Calculated with PET-OMAD-S in UPET: Young's modulus and elastic constant C44 of 14 crystals that contain silicon.

```
crystal                Young's modulus (GPa)  C44 (GPa)
SiGe2Pb (P-4m2)                         63.8         32
Ca3SiS (Pm-3m)                          76.1         20
TaSiGe (P4/nmm)                        229.5        102
YRu2Si2 (I4/mmm)                       186.5         69
LaMg4Si3 (P4/mmm)                       81.0         32
VSi3C4 (P3m1)                          308.7         86
Cd2SiSnP4 (I-4)                         84.7         43
ZnHgSiS4 (I-4)                          57.0         24
YCo2Si2 (I4/mmm)                       243.7        113
Mg2SiGeSe6 (R3)                         74.5         23
Si3Ge9Sn4 (P3m1)                        78.2         27
WSiC2 (P-4m2)                           68.3          1
LuPd2Si2 (I4/mmm)                      114.7         55
HfPtSi (half-Heusler)                  158.7         70
```

As a rule, where the elastic constant C44 is higher, the Young's modulus is higher too. SiGe2Pb and Ca3SiS go against this. SiGe2Pb has the higher elastic constant C44 (32 GPa against 20 GPa), yet its Young's modulus is lower: 63.8 GPa against 76.1 GPa.